## A table of change in volume per atom and distance to the site's neighbours for point defects in crystals that contain arsenic

In the following table, 12 point defects in crystals that contain arsenic are compared by their change in volume per atom and distance to the site's neighbours, each value calculated with SevenNet-l3i5 in SevenNet 0.13.0.

| crystal | crystal structure | defect | change in volume (%) | mean distance to neighbours (Å) |
|---|---|---|---|---|
| In4SbAs3 | P-43m | 25% Cd | -0.8 | 2.7109 |
| RbZn4As3 | P4/mmm | Ca-doped, cell of 32 atoms | -2.1 | 3.9728 |
| Ga2AsP | Cm | 25% O, +2% biaxial strain in the (010) plane | -0.6 | 2.3524 |
| BaPd2As2 | P4/mmm | 25% K | 0.8 | 3.6488 |
| CuAsS | Pnma | Te-doped, cell of 24 atoms | 3.2 | 2.5827 |
| Al6GaAs7 | R3m | Zn-doped, cell of 42 atoms | 0.0 | 2.4996 |
| AlGa2As2P | Imm2 | 10% Pb, −1% biaxial strain in the (010) plane | 1.5 | 2.6703 |
| BeCdGe2As4 | I-4 | Ga-doped, cell of 40 atoms | 0.0 | 2.5012 |
| Al2GaAsP2 | P3m1 | Hg-doped, cell of 24 atoms | 1.6 | 2.5966 |
| AlGa3AsN3 | P3m1 | C-doped, cell of 32 atoms | 1.2 | 1.9496 |
| GaAs | Pa-3 | Ge-doped, cell of 32 atoms | 0.0 | 2.5050 |
| Ga2InAsP2 | P3m1 | N-doped, cell of 24 atoms | -4.6 | 2.1103 |

Comparing distance to the site's neighbours with change in volume per atom across the table reveals no clear pattern. Te-doped CuAsS has the largest change in volume per atom in the table, 3.2 %, and N-doped Ga2InAsP2 the smallest change in volume per atom, -4.6 %.